Calculations with PBE in GPAW 26.7.0 gave the density of states near the Fermi level and formation energy of 7 crystals of space group P-42m shown in the table.

| crystal | DOS within 0.2 eV of the Fermi level (states/eV per atom) | formation energy (eV/atom) |
|---|---|---|
| Mn4H5 | 0.467 | 0.091 |
| Cu2AuAsS4 | 0.474 | -0.079 |
| Zr4H5 | 0.484 | -0.475 |
| Cu2AuAsSe4 | 0.565 | -0.068 |
| Cu2AuAsTe4 | 0.571 | -0.023 |
| Ti4H5 | 0.577 | -0.399 |
| Ta2SiGe4Pb | 0.683 | 0.662 |

Density of states near the Fermi level: maximum 0.683 states/eV per atom for Ta2SiGe4Pb, minimum 0.467 states/eV per atom for Mn4H5. No clear dependence of density of states near the Fermi level on formation energy is apparent in these data. Series with one element changing down a group: Cu2AuAsS4 0.474 states/eV per atom, Cu2AuAsSe4 0.565 states/eV per atom, Cu2AuAsTe4 0.571 states/eV per atom. Density of states near the Fermi level rises monotonically.